The table below contains 13 crystals of two elements, together with their density of states near the Fermi level, formation energy and volume per atom as calculated in GPAW 26.7.0 with rSCAN.

| crystal | structure | DOS within 0.2 eV of the Fermi level (states/eV per atom) | formation energy (eV/atom) | volume per atom (Å³) |
|---|---|---|---|---|
| YC6 | Pm-3m | 0.28 | 2.089 | 9.3 |
| SiC | rock salt | 0.10 | 0.497 | 8.2 |
| Cu2Mo | P6/mmm | 0.87 | 0.266 | 12.8 |
| GaP | WC type | 0.35 | 0.115 | 17.4 |
| LaMg3 | Fm-3m | 0.46 | -0.151 | 26.4 |
| TaAl | WC type | 0.43 | -0.225 | 17.1 |
| Cd2Pt | antifluorite | 0.29 | -0.284 | 21.6 |
| LaZn | CsCl type | 1.01 | -0.321 | 26.4 |
| PdSb | NiAs type | 0.41 | -0.420 | 20.6 |
| WP | WC type | 0.37 | -0.455 | 14.5 |
| ReB2 | P6_3/mmc | 0.20 | -0.457 | 9.1 |
| TiSb | NiAs type | 0.84 | -0.575 | 21.9 |
| TaP | WC type | 0.14 | -1.051 | 15.8 |

Although the volume per atom of Cd2Pt (21.6 Å³) is close to that of TiSb (21.9 Å³), their density of states near the Fermi level differs clearly: 0.29 states/eV per atom against 0.84 states/eV per atom. The table shows a tendency for the density of states near the Fermi level to be higher in crystals whose volume per atom is larger. The tendency does not hold for every pair. For Cd2Pt, the volume per atom is larger than for Cu2Mo (21.6 Å³ and 12.8 Å³), but the density of states near the Fermi level is lower (0.29 states/eV per atom and 0.87 states/eV per atom).